Crystals that contain zirconium: elastic constant C33 and elastic constant C44

In the following table I have gathered the elastic constant C33 and elastic constant C44 of 9 crystals that contain zirconium, which were obtained from SevenNet-l3i5 calculations carried out in SevenNet. It should be said that the mean atomic mass does not come from the calculations but simply from the formula of each crystal.

```
crystal,C33 (GPa),mean atomic mass (u),C44 (GPa)
Zr3Au4Pb2 (P-62m),91,164.0,24
Zr5Se4 (I4/m),140,85.8,36
Zr6NiGe2 (P-62m),139,83.5,46
ZrHfCN (P4/mmm),504,73.9,130
Zr2GaNi8Ag (R3m),288,69.1,43
Zr4TaC5 (I4/mmm),508,60.6,134
Zr4HfO10 (I4/m),473,46.9,61
Sr2ZrRuO6 (P4/mmm),292,46.4,60
ZrGeO4 (P-42_1m),420,38.0,94
```

Crystals with a higher elastic constant C44 tend to have a higher elastic constant C33 as well, although this is a general tendency and not a strict rule. Not all crystals fit this pattern, as the case of Zr6NiGe2 and Zr5Se4 shows: the elastic constant C44 of Zr6NiGe2 is higher (46 GPa against 36 GPa), while its elastic constant C33 is lower (139 GPa against 140 GPa). With an elastic constant C44 of 61 GPa, Zr4HfO10 is very close to Sr2ZrRuO6 at 60 GPa, yet the elastic constant C33 of Zr4HfO10 is 473 GPa compared with 292 GPa for Sr2ZrRuO6.